Each row gives one of 14 crystals of space group Cc that contain arsenic, with the lattice parameter c, volume per atom, formation energy and density calculated with PET-MAD-S 1.6 in UPET.

| crystal | c (Å) | volume per atom (Å³) | formation energy (eV/atom) | density (g/cm³) |
|---|---|---|---|---|
| AgHgAsS3 | 7.80 | 22.8 | -0.2156 | 5.8 |
| GaAlAs2 | 7.71 | 22.9 | -0.5167 | 4.5 |
| GaIn2AsP2 | 7.09 | 24.6 | -0.4009 | 4.9 |
| Nb4AsP3 | 6.22 | 16.4 | -1.0226 | 6.8 |
| NaHgAsS3 | 7.70 | 23.7 | -0.5501 | 4.6 |
| Al3AsP2 | 6.79 | 21.3 | -0.6931 | 2.8 |
| Ga3AsP2 | 6.76 | 21.0 | -0.4905 | 4.6 |
| Ga3Sb2As | 7.31 | 26.7 | -0.2928 | 5.5 |
| AlGaInAs2P | 7.01 | 23.7 | -0.4892 | 4.6 |
| InHgAsS3 | 8.29 | 25.4 | -0.2202 | 5.3 |
| LiAsSe2 | 5.61 | 22.8 | -0.6361 | 4.4 |
| B3SbAs2 | 6.04 | 15.1 | 0.0628 | 5.6 |
| Al3As2P | 6.87 | 22.1 | -0.6532 | 3.3 |
| Nb2AsP | 6.25 | 16.8 | -0.9482 | 7.2 |

- The lattice parameter c ranges from 5.61 Å for LiAsSe2 to 8.29 Å for InHgAsS3.
- In most cases, a crystal with a larger volume per atom also has a larger lattice parameter c.
- GaIn2AsP2 has a larger volume per atom than AgHgAsS3 (24.6 Å³ against 22.8 Å³). Its lattice parameter c, at 7.09 Å, is nevertheless smaller than the 7.80 Å of AgHgAsS3.
- A further exception: LiAsSe2 has a larger volume per atom than Ga3AsP2 (22.8 Å³ against 21.0 Å³), while the lattice parameter c of LiAsSe2 (5.61 Å) is smaller than that of Ga3AsP2 (6.76 Å).